### Crystals that contain germanium: calculated estimated Vickers hardness, effective hole mass and volume per atom

The table that follows reports the estimated Vickers hardness, effective hole mass and volume per atom of 15 crystals that contain germanium, each calculated with PBEsol in VASP.

| crystal | structure | estimated Vickers hardness (GPa) | hole mass (mₑ) | volume per atom (Å³) |
|---|---|---|---|---|
| AlGeP | P3m1 | 7.08 | 0.16 | 21.30 |
| Si3Ge5 | P-43m | 8.37 | 0.13 | 21.61 |
| SiGe | Cm | 8.49 | 0.14 | 21.29 |
| Si5Ge3 | Amm2 | 8.76 | 0.17 | 20.96 |
| Si5Ge3 | P-43m | 8.80 | 0.17 | 20.93 |
| Si7Ge | Amm2 | 9.14 | 0.20 | 20.35 |
| Si7Ge | P-4m2 | 9.15 | 0.20 | 20.35 |
| Si9Ge | Imm2 | 9.19 | 0.21 | 20.30 |
| Si3Ge2SnN8 | Pm | 11.64 | 1.32 | 11.90 |
| GeSn5C6 | P31m | 14.72 | 0.29 | 15.17 |
| GeC | wurtzite | 23.26 | 0.46 | 11.87 |
| SiGe3C4 | P-43m | 24.09 | 0.46 | 11.48 |
| GeSiC2 | P-4m2 | 25.32 | 0.41 | 11.09 |
| Si2GeC3 | P6_3mc | 26.28 | 0.58 | 10.93 |
| SiGe5N8 | R-3m | 27.09 | 0.74 | 9.66 |

The values of the estimated Vickers hardness span from 7.08 GPa, found for AlGeP, to 27.09 GPa, found for SiGe5N8. There is a broad tendency for the estimated Vickers hardness to be lower in crystals whose volume per atom is larger.

The trend does not hold for Si3Ge5 and AlGeP. Although the volume per atom of Si3Ge5, 21.61 Å³, is larger than that of AlGeP, 21.30 Å³, its estimated Vickers hardness is higher, at 8.37 GPa against 7.08 GPa. The mean estimated Vickers hardness is 22.73 GPa among the 5 crystals that contain carbon and 10.77 GPa among the rest. Si3Ge2SnN8 and GeC have nearly the same volume per atom (11.90 Å³ and 11.87 Å³), but their estimated Vickers hardness differs clearly, at 11.64 GPa and 23.26 GPa.